# A comparison of longitudinal speed of sound and density among crystals that contain antimony

This screening covered 12 crystals that contain antimony. Their longitudinal speed of sound and density were computed with PBE in the unnamed plane-wave code and are collected in the table.

```
crystal	structure	longitudinal speed of sound (km/s)	density (g/cm³)
VRuSb	half-Heusler	5.23	8.25
BaNbSbO6	P312	5.03	5.10
Ga4SbAsP2	Amm2	4.94	4.70
AlGaSbAs	R3m	4.68	4.57
ScSb	rock salt	4.56	5.43
Y2NiPtSb2	P-4m2	4.44	8.16
Ga7Sb3As4	R3	4.28	5.20
YPtSb	half-Heusler	4.13	9.29
Al2GaInSb4	P-4m2	4.09	4.77
Al3GaIn2Sb6	P3m1	3.96	4.78
KBa4Sb3O	I4/mcm	3.12	4.82
InAuSb2	P-4m2	2.77	6.93
```

We see no consistent pattern linking density to longitudinal speed of sound among these crystals. As is usual for PBE, the calculated volumes tend to be slightly too large, and the densities correspondingly slightly too low. These results say nothing about whether each crystal can be made, and some of them exist only on paper.